For 7 point defects in crystals that contain germanium, we calculated the maximum atomic spin moment and gap between filled and empty levels with HSE06, using the unnamed code. The results are collected in the table below. The crystal structures had been relaxed with r2SCAN before these calculations.

```
crystal  crystal structure                                      defect  max. spin moment of an atom (μB)  gap between filled and empty levels (eV)
GeSnO4                P2/c                   N-doped, cell of 24 atoms                              0.67                                      3.27
Ge3N4                 P31c                   V-doped, cell of 28 atoms                              0.82                                      2.30
Si5GeN8                 Pm                   C-doped, cell of 42 atoms                              0.40                                      2.19
SiGe3O8               C2/m  Ge vacancy (site 1 of 2), cell of 47 atoms                              0.67                                      1.47
CuGeF6                 P-1                Cu vacancy, cell of 31 atoms                              1.32                                      0.05
GeTe                   R3m                                    12.5% Cr                              4.06                                      0.00
ZnGeO3                Pnma                  Ga-doped, cell of 40 atoms                              0.10                                      0.00
```

Looking at the maximum atomic spin moment, the largest value belongs to GeTe with 12.5% Cr (4.06 μB) and the smallest to Ga-doped ZnGeO3 (0.10 μB). The maximum atomic spin moment and the gap between filled and empty levels vary largely independently of each other across the table. Averaged over the 3 crystals that contain oxygen, the maximum atomic spin moment is 0.48 μB. For the remaining crystals it is 1.65 μB.